This data set holds 7 crystals of space group C222 that contain silicon with their lattice parameter a and lattice parameter b, all calculated with PET-OMat-S+D3(BJ) using UPET 0.3.1.

\begin{tabular}{lrr}
\hline
crystal & a (Å) & b (Å) \\
\hline
Si2SnO6 & 5.2212 & 9.49 \\
HfSi2O6 & 5.1675 & 9.86 \\
ZrSi2O6 & 5.1662 & 9.94 \\
TiSi2O6 & 5.1519 & 9.45 \\
Si2GeO6 & 5.1456 & 9.03 \\
WMo2Si6 & 4.5684 & 7.91 \\
W2MoSi6 & 4.5635 & 7.91 \\
\hline
\end{tabular}

- The lattice parameter b did not change in one direction along the series TiSi2O6 9.45 Å, ZrSi2O6 9.94 Å, HfSi2O6 9.86 Å, although only one element moved down its group.
- Where the lattice parameter b was larger, the lattice parameter a was mostly larger too.
- ZrSi2O6 and Si2SnO6 did not fit this. The lattice parameter b of ZrSi2O6 was larger (9.94 Å against 9.49 Å), but its lattice parameter a, 5.1662 Å, was smaller than the 5.2212 Å of Si2SnO6.